Band gap and electron affinity in films with (110) faces

Listed here are 11 films with (110) faces with their band gap and electron affinity, as calculated with HSE06+D3(BJ) in VASP. Before these calculations I relaxed the crystal structures with a different method, PBE.

```
crystal	crystal structure	film	band gap (eV)	electron affinity (eV)
KBH4(110)	F-43m	11.9 Å	6.384	1.01
CsCl(110)	rock salt	22.5 Å	5.339	1.07
CuCl(110)	zinc blende	9.6 Å	2.701	3.77
SrTe(110)	rock salt	7.1 Å	1.651	2.60
LuN(110)	rock salt	10.1 Å	1.559	2.11
Al5As3P2(110)	–	10 Å, P at the surface	1.458	4.42
AlAs(110)	zinc blende	10.1 Å	1.455	4.35
InSb(110)	zinc blende	9.3 Å	1.288	3.66
InAs(110)	zinc blende	6.6 Å	1.128	4.17
Al5Sb2As3(110)	–	10 Å, Sb at the surface	0.888	4.31
HgSe(110)	zinc blende	15.5 Å	0.685	5.10
```

On the whole, the band gap is smaller where the electron affinity is larger. Al5As3P2(110) has a larger electron affinity than InAs(110) (4.42 eV against 4.17 eV), yet its band gap is larger: 1.458 eV against 1.128 eV.

I also find the tendency broken by CuCl(110) and LuN(110). The electron affinity of CuCl(110) is larger, 3.77 eV compared with 2.11 eV for LuN(110), but its band gap is larger, at 2.701 eV against 1.559 eV. I find the largest band gap for KBH4(110) and the smallest for HgSe(110), at 6.384 eV and 0.685 eV respectively.